Calculations with PBEsol, performed in the unnamed code, provide the lattice parameter a and minimum optical phonon frequency of 13 crystals of space group I-42m that contain selenium, which are shown in the table.

```json
[
  {"crystal": "ZnCu2GeSe4", "a (Å)": 5.5578, "min. optical phonon at Γ (cm⁻¹)": 59},
  {"crystal": "Cu2ZnSnSe4", "a (Å)": 5.6612, "min. optical phonon at Γ (cm⁻¹)": 56},
  {"crystal": "ZrZnCu2Se4", "a (Å)": 5.6950, "min. optical phonon at Γ (cm⁻¹)": 45},
  {"crystal": "Cu2HgSiSe4", "a (Å)": 5.7089, "min. optical phonon at Γ (cm⁻¹)": 34},
  {"crystal": "Mg2GaCuSe4", "a (Å)": 5.7393, "min. optical phonon at Γ (cm⁻¹)": 62},
  {"crystal": "Zn2AlAgSe4", "a (Å)": 5.7547, "min. optical phonon at Γ (cm⁻¹)": 44},
  {"crystal": "Cu2HgSnSe4", "a (Å)": 5.8163, "min. optical phonon at Γ (cm⁻¹)": 36},
  {"crystal": "Mg2ZnCdSe4", "a (Å)": 5.9109, "min. optical phonon at Γ (cm⁻¹)": 60},
  {"crystal": "Ga4GeSb2Se", "a (Å)": 5.9306, "min. optical phonon at Γ (cm⁻¹)": 55},
  {"crystal": "AlCd2AuSe4", "a (Å)": 5.9516, "min. optical phonon at Γ (cm⁻¹)": 11},
  {"crystal": "CdAg2SnSe4", "a (Å)": 5.9806, "min. optical phonon at Γ (cm⁻¹)": 28},
  {"crystal": "AlCd2AgSe4", "a (Å)": 5.9971, "min. optical phonon at Γ (cm⁻¹)": 33},
  {"crystal": "Zr2HfTiSe8", "a (Å)": 6.4465, "min. optical phonon at Γ (cm⁻¹)": -27}
]
```

Among the crystals in the table, Zr2HfTiSe8 has the largest lattice parameter a, at 6.4465 Å, and ZnCu2GeSe4 the smallest, at 5.5578 Å. In general, the minimum optical phonon frequency is lower where the lattice parameter a is larger, with some exceptions.

A case that does not fit is that of Mg2ZnCdSe4 and ZrZnCu2Se4. The lattice parameter a is 5.9109 Å for Mg2ZnCdSe4 and 5.6950 Å for ZrZnCu2Se4, and the minimum optical phonon frequency is 60 cm⁻¹ and 45 cm⁻¹, so the crystal with the larger lattice parameter a here has the higher minimum optical phonon frequency. The same kind of departure appears when Ga4GeSb2Se is compared with Cu2HgSiSe4. At 5.9306 Å, the lattice parameter a of Ga4GeSb2Se is larger than that of Cu2HgSiSe4, which is 5.7089 Å, but the minimum optical phonon frequency of Ga4GeSb2Se, at 55 cm⁻¹, is higher than the value of 34 cm⁻¹ for Cu2HgSiSe4. Grouping the table shows a difference in lattice parameter a: a mean of 5.6964 Å for the 6 crystals that contain copper, and 5.9960 Å for the rest.

Imaginary phonon frequencies are listed in the table as negative numbers. Where such a value appears, the structure is not stable in the form given.